# Crystals of the Cu3Au type and their calculated Drude plasma energy, Debye temperature, density of states near the Fermi level and product of resistivity and mean free path

The following table summarizes the Drude plasma energy, Debye temperature, density of states near the Fermi level and product of resistivity and mean free path calculated for 8 crystals of the Cu3Au type, where every calculation used PBE in VASP 6.6.1.

```
crystal  Drude plasma energy (eV)  elastic Debye temperature (K)  DOS within 0.2 eV of the Fermi level (states/eV per atom)  resistivity × mean free path (×10⁻¹⁶ Ω m²)
Pt3Pb                       2.056                            200                                                        0.3                                        36.4
VZn3                        3.834                            411                                                        0.5                                        14.6
GaNi3                       4.226                            433                                                        0.9                                         9.9
Li3Cu                       5.948                            307                                                        0.4                                        11.0
LuAl3                       6.052                            412                                                        0.3                                        12.4
Co3Ru                       6.412                            505                                                        1.6                                         4.5
ZrAl3                       6.677                            508                                                        0.5                                         9.5
Ag3Au                       8.238                            196                                                        0.3                                         9.8
```

The Debye temperature ranges from 196 K for Ag3Au to 508 K for ZrAl3. In general, a higher Debye temperature goes along with a higher density of states near the Fermi level in this set. This trend does not hold for every pair, however. Of LuAl3 and Li3Cu, LuAl3 has the higher Debye temperature (412 K against 307 K), yet its density of states near the Fermi level (0.3 states/eV per atom) is lower than that of Li3Cu (0.4 states/eV per atom). The Debye temperature of Co3Ru (505 K) is close to that of ZrAl3 (508 K), yet the two differ markedly in density of states near the Fermi level, with 1.6 states/eV per atom against 0.5 states/eV per atom.